## Distance to the site's neighbours, maximum gap near the Fermi level and change in volume per atom for point defects in crystals that contain tantalum

Using PBE as implemented in Quantum ESPRESSO, the distance to the site's neighbours, maximum gap near the Fermi level and change in volume per atom were calculated for 8 point defects in crystals that contain tantalum. The results are shown below.

| crystal | crystal structure | defect | mean distance to neighbours (Å) | max. gap near the Fermi level (eV) | change in volume (%) |
|---|---|---|---|---|---|
| LaYTa2O8 | P2 | 12.5% Cl | 2.4975 | 3.85 | 17.323 |
| Ba2ScTaO6 | Amm2 | 8.33% P | 2.4417 | 1.03 | 6.928 |
| NaLiTa2O6 | R3 | Pb-doped, cell of 40 atoms | 2.6011 | 2.77 | 2.982 |
| TaNbO5 | Pm | P-doped, cell of 28 atoms | 2.5587 | 0.71 | 1.975 |
| TaNO | P2_1/c | Nb-doped, cell of 24 atoms | 2.1084 | 1.87 | −0.021 |
| LuTaO4 | P2/c | Ir-doped, cell of 24 atoms | 1.9887 | 2.12 | −0.529 |
| NaLiTaNbO6 | R3 | Zn-doped, cell of 40 atoms | 2.2556 | 2.93 | −1.733 |
| YTaO4 | C2/c | 25% Ti | 2.2632 | 2.77 | −3.719 |

For this set, the maximum gap near the Fermi level and the change in volume per atom appear to be unrelated. In this set, no crystal has a maximum gap near the Fermi level above that of LaYTa2O8 with 12.5% Cl (3.85 eV), and none has one below that of P-doped TaNbO5 (0.71 eV).